For 10 crystals of three elements we collect here the maximum atomic spin moment and formation energy, obtained from calculations with PBEsol in VASP. It should be kept in mind that the mean atomic mass follows from the formula alone and is not a computed result.

```
crystal,max. spin moment of an atom (μB),formation energy (eV/atom),mean atomic mass (u)
Al6Co5Pd (C2/m),0.253,-0.63,46.91
YCo4B (P6/mmm),1.565,-0.33,55.91
CoPb2N2 (I4/mmm),1.686,0.61,100.27
Mn2FeSn (Ama2),1.774,0.06,71.11
GaFe2Ir (Heusler),2.205,-0.01,93.41
Fe2CoCu (Pmmm),2.396,0.10,58.54
MnNiSi (Pnma),2.601,-0.53,47.24
GaFeO3 (R3c),3.999,-1.51,34.71
MnZn3O4 (Pm-3m),4.271,-1.34,39.38
Rb2MnF4 (I4/mmm),4.487,-2.60,43.12
```

There is a general tendency for the mean atomic mass to be higher where the formation energy is higher. Compare Fe2CoCu with GaFe2Ir. Although Fe2CoCu has the higher formation energy (0.10 eV/atom versus −0.01 eV/atom), its mean atomic mass of 58.54 u is lower than that of GaFe2Ir, which is 93.41 u. If we separate out the 4 crystals that contain cobalt, their mean formation energy comes to −0.06 eV/atom, while the rest average −0.99 eV/atom.